Below are the elastic constant C33, elastic constant C44, mean nearest-neighbour distance and shear modulus of 14 crystals that contain magnesium. All values were calculated with r2SCAN, using the unnamed plane-wave code.

| crystal | C33 (GPa) | C44 (GPa) | mean nearest-neighbour distance (Å) | shear modulus (GPa) |
|---|---|---|---|---|
| Li2MgBi (P4/mmm) | 62.0 | 24 | 3.0692 | 29.0 |
| LaMg7 (P4/mmm) | 53.7 | 39 | 3.1491 | 25.6 |
| MgZnGe2O6 (R3) | 293.9 | 62 | 1.8948 | 88.6 |
| MgZr2BrN3 (P4/mmm) | 268.3 | 30 | 2.2391 | 70.6 |
| MgCdTe2 (P-3m1) | 94.8 | 6 | 3.0034 | 12.4 |
| MgHgTeSe (P3m1) | 67.9 | 12 | 2.6910 | 14.5 |
| Mg3Bi2 (P-3m1) | 77.8 | 14 | 2.9569 | 16.9 |
| MgZnHgTe3 (P3m1) | 71.9 | 14 | 2.7275 | 15.9 |
| Mg2Cd3S5 (I-4m2) | 71.7 | 28 | 2.4898 | 18.5 |
| YMgAg (P-62m) | 74.6 | 20 | 2.9235 | 16.9 |
| Mg2Cd3Te5 (I-4m2) | 49.3 | 19 | 2.8146 | 13.8 |
| Mg6Se5S (R3) | 78.2 | 17 | 2.5249 | 17.9 |
| LaMg2Ge2 (P-3m1) | 88.3 | 33 | 2.8152 | 29.0 |
| LiMgSb (P4/nmm) | 75.5 | 36 | 2.8178 | 28.4 |

The elastic constant C44 and the shear modulus tend to rise together. LaMg7 and MgZr2BrN3 run against this tendency. LaMg7 has the higher elastic constant C44, 39 GPa against 30 GPa, but its shear modulus, 25.6 GPa, is lower than the 70.6 GPa of MgZr2BrN3. Mg2Cd3Te5 and Mg3Bi2 deviate too: the higher elastic constant C44 belongs to Mg2Cd3Te5 (19 GPa, against 14 GPa for Mg3Bi2), but so does the lower shear modulus (13.8 GPa, against 16.9 GPa).